Below are Young's modulus, lattice parameter a and elastic constant C44 of 11 crystals of the Cu3Au type that contain ruthenium. All values were calculated with PET-OMat-S using UPET 0.3.1.

| crystal | Young's modulus (GPa) | a (Å) | C44 (GPa) |
|---|---|---|---|
| ZrRu3 | 212.4 | 3.9621 | 97.89 |
| Pt3Ru | 213.7 | 3.9287 | 98.06 |
| Pd3Ru | 199.4 | 3.9037 | 100.88 |
| NbRu3 | 298.5 | 3.9006 | 154.69 |
| TaRu3 | 297.8 | 3.8965 | 154.05 |
| AgRu3 | 259.9 | 3.8823 | 124.28 |
| Ru3Mo | 357.3 | 3.8506 | 194.39 |
| Ru3Ge | 69.3 | 3.8428 | 32.47 |
| PtRu3 | 446.1 | 3.8409 | 220.96 |
| VRu3 | 315.0 | 3.8000 | 170.60 |
| Ni3Ru | 227.2 | 3.5991 | 124.12 |

The Young's modulus is highest for PtRu3 at 446.1 GPa and lowest for Ru3Ge at 69.3 GPa. Where the elastic constant C44 is higher, the Young's modulus is usually higher too. Pd3Ru and ZrRu3 go against this: Pd3Ru has the higher elastic constant C44 (100.88 GPa against 97.89 GPa), yet its Young's modulus is lower, 199.4 GPa against 212.4 GPa. Ni3Ru 227.2 GPa, Pd3Ru 199.4 GPa, Pt3Ru 213.7 GPa. The Young's modulus does not change in one direction down the group.